This table contains 11 crystals that contain zinc with their formation energy, density of states near the Fermi level, volume per atom and density, calculated with rev-vdW-DF2 in Quantum ESPRESSO 7.5. Whether each crystal can be synthesised is not determined by calculations of this kind, and some of them are hypothetical.

```
crystal    structure  formation energy (eV/atom)  DOS within 0.2 eV of the Fermi level (states/eV per atom)  volume per atom (Å³)  density (g/cm³)
Zn4P3           R-3m                      0.1099                                                      0.481                16.526            5.088
ZnGeSe          P3m1                     -0.0739                                                      0.333                19.811            6.062
ZnGeSeS         Amm2                     -0.2682                                                      0.300                20.256            5.104
ZnCdSeS         Amm2                     -0.3852                                                      0.219                20.829            5.756
ZnGeS2          P4mm                     -0.2352                                                      0.157                20.908            4.013
ZnPbSeS         Amm2                     -0.3807                                                      0.282                23.481            6.782
CaZnGeAs2      P-6m2                     -0.4242                                                      0.107                24.844            4.384
CaZnGeSb2      P-6m2                     -0.2640                                                      0.331                28.511            4.911
ZnPbBiBr       P-6m2                     -0.2774                                                      0.286                29.600            7.874
CaZnGeBi2      P-6m2                     -0.1274                                                      0.419                30.480            6.495
ZnPbBiI        P-6m2                     -0.1491                                                      0.270                34.870            7.244
```

Of all entries, Zn4P3 has the highest density of states near the Fermi level, at 0.481 states/eV per atom, and CaZnGeAs2 the lowest, at 0.107 states/eV per atom. Formation energy and density of states near the Fermi level tend to rise together across the table. One exception: formation energy is -0.2352 eV/atom for ZnGeS2 and -0.3807 eV/atom for ZnPbSeS, while density of states near the Fermi level is 0.157 states/eV per atom for ZnGeS2 and 0.282 states/eV per atom for ZnPbSeS, so the density of states near the Fermi level of ZnGeS2 is lower despite its higher formation energy. Likewise, ZnPbBiI (formation energy -0.1491 eV/atom, density of states near the Fermi level 0.270 states/eV per atom) and ZnGeSeS (formation energy -0.2682 eV/atom, density of states near the Fermi level 0.300 states/eV per atom) do not follow the tendency: ZnPbBiI has the higher formation energy, but its density of states near the Fermi level is lower. In the series CaZnGeAs2 0.107 states/eV per atom, CaZnGeSb2 0.331 states/eV per atom, CaZnGeBi2 0.419 states/eV per atom, one element is replaced by the next heavier member of its group, and density of states near the Fermi level rises at each step.